# Crystals of space group P3m1 that contain carbon: minimum direct gap and effective hole mass

We calculate the minimum direct gap and effective hole mass of 7 crystals of space group P3m1 that contain carbon. We use PBEsol and run the calculations in SIESTA. The table below shows the results. All structures are first relaxed with PBE. Only then do we compute the values. Mean atomic mass is a property of the formula. It is not an output of the calculations.

| crystal | minimum direct gap (eV) | hole mass (mₑ) | mean atomic mass (u) |
|---|---|---|---|
| Si5GeC6 | 3.0 | 0.608 | 24 |
| ZrSiC2 | 0.4 | 0.207 | 36 |
| Si7GeC8 | 3.2 | 0.619 | 23 |
| Si5SnC6 | 2.5 | 0.584 | 28 |
| VGaC2 | 1.2 | 0.770 | 36 |
| ZrSi7C8 | 1.0 | 1.047 | 24 |
| Hf2Si3C5 | 1.1 | 0.950 | 50 |

At the top of the effective hole mass scale stands ZrSi7C8, with 1.047 mₑ. At the bottom stands ZrSiC2, with 0.207 mₑ. In this table the effective hole mass and the minimum direct gap show no clear relation.